Crystals that contain tellurium: transverse speed of sound, longitudinal speed of sound and shear modulus

For 11 crystals that contain tellurium we have calculated the transverse speed of sound, longitudinal speed of sound and shear modulus with PET-OMAD-S, using UPET 0.3.1, and the results are collected in the following table.

```
crystal,transverse speed of sound (km/s),longitudinal speed of sound (km/s),shear modulus (GPa)
Mg8Te3Se4S (R-3m),2.907,4.967,37
Zn2Hg2Te3Se (R3m),1.535,3.130,16
Hg5Te2Se2S (R3m),1.247,2.791,12
TaNbTe8 (P422),1.848,3.045,26
Cd2TeS (P3m1),1.478,3.408,12
ScNbGe2Te8 (Cm),1.630,2.832,17
AlAgSiTe4 (I-4),1.894,3.286,19
AlAgSiTe3Se (P1),1.888,3.306,19
Cd2TeS (Pmn2_1),1.681,3.538,16
Pd4Te3Se4S (P1),1.704,3.891,22
InTe (Immm),1.752,3.305,21
```

On the whole, crystals with a higher transverse speed of sound also tend to have a higher shear modulus, although the trend is not without exceptions. Looking closely, AlAgSiTe4 and Pd4Te3Se4S do not fit the pattern. The transverse speed of sound is 1.894 km/s for AlAgSiTe4 and 1.704 km/s for Pd4Te3Se4S, while the shear modulus is 19 GPa for AlAgSiTe4 and 22 GPa for Pd4Te3Se4S, so the shear modulus of AlAgSiTe4 is lower.